### Calculated entropy at 298 K and density for crystals that contain scandium

Listed here are 6 crystals that contain scandium with their entropy at 298 K and density, as calculated with PBEsol in VASP.

```
crystal   structure  entropy at 298 K (J/(K·mol of atoms))  density (g/cm³)
Y3ScB8       P6/mmm                                     14              4.9
Mg3ScB8      P6/mmm                                     11              3.0
Sc3HfB8      P6/mmm                                     12              5.6
Sc4Cu3Ag      Im-3m                                     39              5.7
ScSb      rock salt                                     36              5.7
ScGaN2         R-3m                                     18              5.7
```

The 3 crystals that contain boron have a mean density of 4.5 g/cm³. The others average 5.7 g/cm³. Where one crystal has a higher entropy at 298 K than another, its density is usually higher too. The density of Y3ScB8 is lower than that of Sc3HfB8 (4.9 g/cm³ against 5.6 g/cm³), even though Y3ScB8 has the higher entropy at 298 K (14 J/(K·mol of atoms) against 12 J/(K·mol of atoms)).